### Elastic constant C13, effective electron mass, maximum zone-centre phonon frequency without LO shift and elastic constant C33 computed for crystals that contain indium

12 crystals that contain indium were calculated with PBE in Quantum ESPRESSO 7.5. The table gives their elastic constant C13, effective electron mass, maximum zone-centre phonon frequency without LO shift and elastic constant C33.

```
crystal    structure  C13 (GPa)  electron mass (mₑ)  max. phonon at Γ, no LO shift (cm⁻¹)  C33 (GPa)
LiInTe2        P-4m2       18.9                 0.1                                 316.2         32
Y2GaInN4       P-42m      104.2                 0.2                                 587.7        149
ScGaIn2O6      P-6m2       99.2                 0.2                                 620.3        239
ScInN2        P4/nmm      122.7                 0.3                                 572.6        281
In2O3           R-3c       93.4                 0.1                                 566.7        195
YAlInN3         P3m1       85.5                 0.4                                 612.8        362
GaInP2         P-4m2       49.2                 0.1                                 326.1        105
ScInN2           R3m       77.2                 0.2                                 566.0        216
CaLiInF6       P-31c       42.6                 0.7                                 498.7         73
AlInO3           R3m      121.1                 0.3                                 632.2        304
AlIn2N3        P-3m1       83.4                 0.1                                 585.8        395
GaInO3      P6_3/mmc      119.6                 0.2                                 627.7        256
```

Crystals with a higher elastic constant C13 mostly have a higher maximum zone-centre phonon frequency without LO shift as well. Compare ScInN2 (P4/nmm) with ScGaIn2O6: elastic constant C13 122.7 GPa and 99.2 GPa, maximum zone-centre phonon frequency without LO shift 572.6 cm⁻¹ and 620.3 cm⁻¹. Here the higher elastic constant C13 comes with the lower maximum zone-centre phonon frequency without LO shift.

AlInO3 has the highest maximum zone-centre phonon frequency without LO shift in the table, 632.2 cm⁻¹, and LiInTe2 the lowest, 316.2 cm⁻¹. The 4 crystals that contain oxygen have a mean maximum zone-centre phonon frequency without LO shift of 611.7 cm⁻¹, the others one of 508.2 cm⁻¹.